Computed minimum optical phonon frequency and volume per atom of crystals of space group R3m

The table below lists minimum optical phonon frequency and volume per atom for 7 crystals of space group R3m, all calculated with PET-OMat-S in UPET.

```
crystal,min. optical phonon at Γ (cm⁻¹),volume per atom (Å³)
Ga3InSb4,29,31.6
AlFeAs2O6,70,12.5
Hf3V2CN4,79,10.8
YAlAsP,40,26.8
Ga3In2As5,35,26.2
Si3C,154,14.8
ZnTlAsSe,35,28.1
```

- Sorting by minimum optical phonon frequency mostly sorts by volume per atom in reverse: crystals with a higher minimum optical phonon frequency generally show a smaller volume per atom.
- Compare YAlAsP with Ga3In2As5: YAlAsP has the higher minimum optical phonon frequency, 40 cm⁻¹ against 35 cm⁻¹, and still its volume per atom is larger, 26.8 Å³ against 26.2 Å³.
- Of all the crystals listed, Ga3InSb4 has the largest volume per atom (31.6 Å³) and Hf3V2CN4 the smallest (10.8 Å³).